This table contains calculated change in volume per atom and distance to the site's neighbours for 9 point defects in crystals that contain silicon. Method: GFN1-xTB. Code: tblite.

```
crystal   crystal structure                                          defect  change in volume (%)  mean distance to neighbours (Å)
Si4PbC5                P3m1                       B-doped, cell of 30 atoms                  1.32                            2.026
SiGe5                 I-4m2                       B-doped, cell of 30 atoms                 -2.96                            2.214
Si5Ge3                 P3m1                      As-doped, cell of 32 atoms                 -0.70                            2.496
CoSi2              fluorite                                          25% Pd                  5.32                            2.507
SiGe7                   R3m                       P-doped, cell of 32 atoms                 -0.19                            2.528
Si5Sn2                  R3m                      Sb-doped, cell of 42 atoms                 -1.65                            2.601
SiGe2Sn               P-4m2                                        6.25% Sb                  0.80                            2.722
SiGe2Sn3               P3m1                      Bi-doped, cell of 24 atoms                  1.24                            2.742
Si3GeSn4                R3m  25% In, +1% biaxial strain in the (0001) plane                  0.36                            2.789
```

The data show no systematic dependence of change in volume per atom on distance to the site's neighbours. For the 4 members that contain tin, the mean distance to the site's neighbours is 2.713 Å. For all other members it is 2.354 Å.